### Elastic constant C33, Debye temperature, Poisson's ratio and Young's modulus of crystals that contain cerium

Below are 9 crystals that contain cerium. The elastic constant C33, Debye temperature, Poisson's ratio and Young's modulus in the table come from SevenNet-0 calculations run in SevenNet 0.13.0.

| crystal | structure | C33 (GPa) | elastic Debye temperature (K) | Poisson's ratio | Young's modulus (GPa) |
|---|---|---|---|---|---|
| Ce2YO3 | P-3m1 | 225.34 | 380.5 | 0.34 | 162.24 |
| Ce2GdO3 | P-3m1 | 224.86 | 348.8 | 0.34 | 158.57 |
| LaCe2O3 | P-3m1 | 198.22 | 342.7 | 0.32 | 143.10 |
| CeNiAs | P6_3/mmc | 116.94 | 231.7 | 0.38 | 74.07 |
| Ce2AsO2 | I4/mmm | 116.34 | 267.8 | 0.33 | 82.79 |
| Ce2InO2 | I4/mmm | 108.93 | 280.0 | 0.28 | 93.79 |
| Ce2ZrS6 | P-3m1 | 89.87 | 245.5 | 0.39 | 54.30 |
| LaCeCd3Pb3 | P-4m2 | 68.37 | 147.9 | 0.36 | 44.68 |
| Ce2TeS2 | P-3m1 | 65.69 | 206.3 | 0.32 | 51.72 |

There is a tendency for the Young's modulus to be higher where the elastic constant C33 is higher. An exception to this is CeNiAs compared with Ce2InO2. Its elastic constant C33 is higher (116.94 GPa against 108.93 GPa), and still its Young's modulus (74.07 GPa) is lower than that of Ce2InO2 (93.79 GPa). Ce2YO3 has the highest elastic constant C33 in the table at 225.34 GPa, and Ce2TeS2 the lowest elastic constant C33 at 65.69 GPa.